Data set: formation energy and density of states near the Fermi level of crystals of space group Pmm2

We calculate the formation energy and density of states near the Fermi level of 10 crystals of space group Pmm2 with PBE, running CP2K, and collect the results in this table. The mean atomic mass column needs only the formula of each crystal, not a calculation.

```
crystal    formation energy (eV/atom)  DOS within 0.2 eV of the Fermi level (states/eV per atom)  mean atomic mass (u)
Al2B2AsN3                     -0.4929                                                       0.16                    24
Ga2B2AsN3                     -0.1925                                                       0.15                    35
In2B2AsN3                      0.1548                                                       0.18                    46
Li3Al2Pd3                     -0.4975                                                       0.40                    49
Al5NiRh2                      -0.5630                                                       0.40                    50
TiNbSiGe                      -0.3961                                                       0.55                    60
ZrVCu6                         0.0107                                                       0.57                    65
ZrHf3CN3                      -1.6917                                                       0.29                    85
AlIn3Sb3N                      0.1063                                                       0.22                    94
LuHfNbAl                      -0.0611                                                       1.26                   118
```

- Ga2B2AsN3 shows the lowest density of states near the Fermi level (0.15 states/eV per atom), while LuHfNbAl shows the highest (1.26 states/eV per atom).
- As a rule, though not without exceptions, the density of states near the Fermi level is higher where the mean atomic mass is higher.
- AlIn3Sb3N breaks the pattern relative to TiNbSiGe. Its mean atomic mass is higher (94 u against 60 u), while its density of states near the Fermi level is lower (0.22 states/eV per atom against 0.55 states/eV per atom).